Calculated maximum zone-centre phonon frequency without LO shift and shear modulus of crystals that contain nickel

Calculated maximum zone-centre phonon frequency without LO shift and shear modulus for 9 crystals that contain nickel. Method: EAM. Code: LAMMPS.

```
crystal     structure  max. phonon at Γ, no LO shift (cm⁻¹)  shear modulus (GPa)
CoNi6Pt        P4/mmm                                   308                 74.8
Co2Ni5Pt       P4/mmm                                   306                 71.3
Ni2PdPt          P4mm                                   271                 57.6
NiCu7            Cmmm                                   286                 54.3
Fe2Ni3Pt3        P4mm                                   285                 53.0
Fe2Ni4PdPt       Amm2                                   281                 52.1
Fe4NiPd2Pt       C2/m                                   268                 51.3
Ni3Au            R-3m                                   275                 40.6
Fe2Ni3Au3        Pmmm                                   225                 30.6
```

Most crystals here follow one pattern. The higher the maximum zone-centre phonon frequency without LO shift, the higher the shear modulus. A few break it. Fe2Ni3Pt3 and Ni2PdPt go against this. Maximum zone-centre phonon frequency without LO shift: 285 cm⁻¹ for Fe2Ni3Pt3, 271 cm⁻¹ for Ni2PdPt. Shear modulus: 53.0 GPa for Fe2Ni3Pt3, 57.6 GPa for Ni2PdPt. So Fe2Ni3Pt3 has the higher maximum zone-centre phonon frequency without LO shift but the lower shear modulus. Largest value of shear modulus is for CoNi6Pt (74.8 GPa). Smallest is for Fe2Ni3Au3 (30.6 GPa). Split the table. The 6 crystals that contain platinum have a mean shear modulus of 60.0 GPa. The remaining ones have 41.8 GPa.